The following table gives maximum atomic spin moment, formation energy and density for 18 crystals of three elements. The values were obtained from PBEsol calculations performed with GPAW 26.7.0.

```
crystal            max. spin moment of an atom (μB)  formation energy (eV/atom)  density (g/cm³)
Co3Ir3W2 (Amm2)                               0.517                     -0.2195           17.959
Hf2FePt3 (R-3m)                               2.211                     -0.7162           17.038
MnNiPt (P3m1)                                 3.138                      0.0278           13.101
CoCu9Pt2 (P4/mmm)                             1.445                     -0.0168           11.752
MnCo6Pt (Fm-3m)                               2.607                      0.0520           11.074
InCo2Ni (I4/mmm)                              1.357                      0.1206            9.636
Fe3Mo3Sn2 (Amm2)                              2.242                      0.1405            9.482
FeCoSn2 (P6/mmm)                              1.771                     -0.1280            8.715
ZrFe6Ge6 (P6/mmm)                             1.359                     -0.3480            8.400
Al2Co5Cu3 (Pm)                                1.667                      0.0650            7.832
TiMo3C4 (P-6m2)                               0.311                     -0.1059            7.731
TaFeO4 (P2/c)                                 3.969                     -2.1539            7.619
MnCuSb (I-4m2)                                3.728                      0.1654            7.472
La2CrO4 (I4/mmm)                              2.075                     -2.8380            7.203
Fe2AsBr (P-6m2)                               1.885                      0.0911            6.670
BaMnO3 (P6_3/mmc)                             2.662                     -2.2829            5.901
CrAl8Mo (C2/m)                                0.559                     -0.1352            4.093
MnInF4 (P-43m)                                4.203                     -1.9444            3.771
```

The largest maximum atomic spin moment in the table belongs to MnInF4 (4.203 μB). The smallest belongs to TiMo3C4 (0.311 μB). Comparing maximum atomic spin moment with density across the table reveals no clear trend.